For 9 crystals of space group P-62m, the formation energy, lattice parameter a and density were determined by calculation. The method was PBEsol and the code was ABINIT 10.8.3.

```
crystal  formation energy (eV/atom)  a (Å)  density (g/cm³)
TaN                          -1.392   5.17            14.46
ScHf5                        -0.015   5.50            11.90
HfMoSi                       -0.678   7.00            10.37
NbMoSi                       -0.603   6.89             7.94
ScNiGe                       -0.836   6.31             6.51
ScCuGe                       -0.719   6.43             6.39
ScTi5                         0.026   5.14             4.46
NaMg5                         0.055   5.63             1.67
Na5Mg                         0.059   6.23             1.17
```

- Comparison of the lattice parameter a with the formation energy reveals no consistent trend across these crystals.
- HfMoSi shows the largest lattice parameter a of the set (7.00 Å). At the other end lies ScTi5, with 5.14 Å.
- TaN and ScTi5 have nearly the same lattice parameter a (5.17 Å and 5.14 Å) but clearly different values of the formation energy (-1.392 eV/atom and 0.026 eV/atom).